# Results for films that contain bromine: band gap and ionisation energy

This table gives the band gap and ionisation energy of 16 films that contain bromine. All values were calculated with PBEsol using the unnamed plane-wave code.

```
crystal             crystal structure                     film  band gap (eV)  ionisation energy (eV)
RbPb2AsBr2(11-20)               P-6m2                    6.4 Å            0.5                    4.38
Li3Ag2Br5(001)                      –  14 Å, Ag at the surface            1.0                    4.92
PbSbS2Br(100)                    C2/m                    6.8 Å            0.3                    5.08
AlAuAsBr(010)                      Cc                   18.2 Å            1.6                    5.23
LiCuBrCl(11-20)                  P3m1                    5.8 Å            2.5                    5.36
Zn6As3BrCl2(10-10)               P31m                    6.2 Å            1.4                    5.40
Na3LiAgBr2Cl3(100)               Imm2                    7.9 Å            2.4                    5.53
GaAgBrN(11-20)                    R3m                    6.6 Å            0.9                    5.77
CsCaBr3(10-10)               P6_3/mmc                   20.0 Å            4.2                    6.10
Ca2BrCl3(11-20)                 P-6m2                    9.4 Å            4.1                    6.15
Cs2PtBr6(110)                   Fm-3m                    3.8 Å            1.9                    6.26
KBrO3(11-20)                      R3m                   17.8 Å            3.8                    6.42
LiBr(001)                           –  14 Å, Li at the surface            4.9                    6.58
RbBrO3(11-20)                     R3m                   12.3 Å            4.0                    6.61
Cd2H2BrClO2(11-20)               P3m1                    9.2 Å            2.6                    6.82
Li2BrCl(11-20)                   P3m1                   16.0 Å            5.2                    7.17
```

- Looking at the ionisation energies and band gaps together, a higher ionisation energy is mostly accompanied by a larger band gap.
- This does not hold for Cd2H2BrClO2(11-20) and CsCaBr3(10-10). Although the ionisation energy of Cd2H2BrClO2(11-20) is higher (6.82 eV compared with 6.10 eV), its band gap of 2.6 eV is smaller than the 4.2 eV of CsCaBr3(10-10).
- Another exception concerns GaAgBrN(11-20) and AlAuAsBr(010). Although the ionisation energy of GaAgBrN(11-20) is higher (5.77 eV compared with 5.23 eV), its band gap (0.9 eV) is smaller than that of AlAuAsBr(010) (1.6 eV).
- A similar ionisation energy does not imply a similar band gap, as Ca2BrCl3(11-20) and Cs2PtBr6(110) show: their ionisation energies are 6.15 eV and 6.26 eV, their band gaps 4.1 eV and 1.9 eV.
- The 3 crystals that contain arsenic have a mean ionisation energy of 5.00 eV, compared with 6.06 eV for the others.
- Of the crystals in the table, Li2BrCl(11-20) has the highest ionisation energy (7.17 eV) and RbPb2AsBr2(11-20) the lowest (4.38 eV).